The table below collects the calculated formation energies of 8 crystals that contain silicon, obtained with PBEsol in GPAW. Only the mean atomic mass was not calculated, since it follows directly from the formula.

```json
[
  {"crystal": "HgPt10Si2Pb (Pmmm)", "formation energy (eV/atom)": -0.352, "mean atomic mass (u)": 172.48},
  {"crystal": "Si4Ge3Sn2C3 (P3m1)", "formation energy (eV/atom)": 0.433, "mean atomic mass (u)": 50.31},
  {"crystal": "SiS2 (I-42d)", "formation energy (eV/atom)": -0.661, "mean atomic mass (u)": 30.74},
  {"crystal": "HfCo6Si2Ge4 (P-6m2)", "formation energy (eV/atom)": -0.488, "mean atomic mass (u)": 67.60},
  {"crystal": "NiRuSi2 (P4/mmm)", "formation energy (eV/atom)": -0.522, "mean atomic mass (u)": 53.98},
  {"crystal": "HfSi2 (Cmcm)", "formation energy (eV/atom)": -0.658, "mean atomic mass (u)": 78.22},
  {"crystal": "W2Si3C5 (P3m1)", "formation energy (eV/atom)": 0.213, "mean atomic mass (u)": 51.20},
  {"crystal": "Ti4Ni3Si3Ge2 (C2)", "formation energy (eV/atom)": -0.433, "mean atomic mass (u)": 49.76}
]
```

Between SiS2 and Si4Ge3Sn2C3 lies the full spread in formation energy, from -0.661 eV/atom to 0.433 eV/atom. Here the mean atomic mass and the formation energy appear to vary independently of each other. Although Si4Ge3Sn2C3 and Ti4Ni3Si3Ge2 are almost alike in mean atomic mass, at 50.31 u and 49.76 u, their formation energies of 0.433 eV/atom and -0.433 eV/atom are clearly apart.